The table lists the band gap, density and lattice parameter c of 11 crystals of space group R3, calculated with PBEsol in the unnamed code. The calculations did not settle whether every crystal listed can be made. Some are known only on paper.

```
crystal    band gap (eV)  density (g/cm³)  c (Å)
CdBiO3              0.84             8.55  14.74
TaNbAg2O6           1.71             8.12  13.83
Cd2BiSbO6           1.66             7.94  14.47
CdSbO3              1.26             6.94  14.57
TaNbH2O6            2.31             6.93  14.31
In6BSb7             0.00             5.84  10.95
Na2TaNbO6           2.69             5.81  13.66
GaIn6Sb7            0.00             5.67  11.19
GaIn6As7            0.00             5.57  10.44
AlIn6Sb7            0.00             5.50  11.19
GaIn6P7             0.70             4.71  10.07
```

A higher density generally went together with a larger lattice parameter c. Against this tendency, the lattice parameter c of TaNbAg2O6 (13.83 Å) was smaller than that of CdSbO3 (14.57 Å), even though its density was higher (8.12 g/cm³ against 6.94 g/cm³). For GaIn6P7 4.71 g/cm³, GaIn6As7 5.57 g/cm³, GaIn6Sb7 5.67 g/cm³, in which one element moved down its group, the density went up at every step.